## A table of computed volume per atom and density for crystals of space group R-3

The table lists 9 crystals of space group R-3 with their volume per atom and density. We calculated these values with PET-OMAD-S, using UPET. We list the mean atomic mass for reference. It derives from the formula, not from the calculations.

```
crystal     volume per atom (Å³)  mean atomic mass (u)  density (g/cm³)
Li3AlH6                      8.5                     5             1.05
WSnH2O6                      8.9                    40             7.50
TiAlBi2O6                   11.4                    59             8.56
Ti3Ni4                      12.7                    54             7.09
BaSnF6                      14.6                    46             5.25
NbAl10Mo                    15.5                    38             4.09
ScInF6                      16.2                    34             3.50
Mo6SbSe8                    20.0                    89             7.35
La2ZnNiSe6                  21.8                    88             6.68
```

TiAlBi2O6 has the highest density in the table, at 8.56 g/cm³. Li3AlH6 has the lowest, at 1.05 g/cm³. A higher mean atomic mass usually goes with a higher density in this set. La2ZnNiSe6 and WSnH2O6 run against this trend. La2ZnNiSe6 has the higher mean atomic mass (88 u against 40 u). Yet its density is lower (6.68 g/cm³ against 7.50 g/cm³). The lower density of La2ZnNiSe6 compared with WSnH2O6 arises from the room its atoms take up. Its volume per atom is 21.8 Å³, compared with 8.9 Å³ for WSnH2O6. This outweighs the heavier atoms of La2ZnNiSe6, since density is the ratio of mass to volume. The comparison of Mo6SbSe8 with TiAlBi2O6 gives another counterexample. For Mo6SbSe8, the mean atomic mass is 89 u, and for TiAlBi2O6, it is 59 u. Despite the higher mean atomic mass, Mo6SbSe8 has a density of 7.35 g/cm³, which is lower than the 8.56 g/cm³ of TiAlBi2O6. Mo6SbSe8 is less dense than TiAlBi2O6 despite its heavier atoms. The reason is the volume per atom, which is 20.0 Å³ for Mo6SbSe8 and 11.4 Å³ for TiAlBi2O6. Since density is the mean atomic mass divided by this volume, the extra room outweighs the extra mass.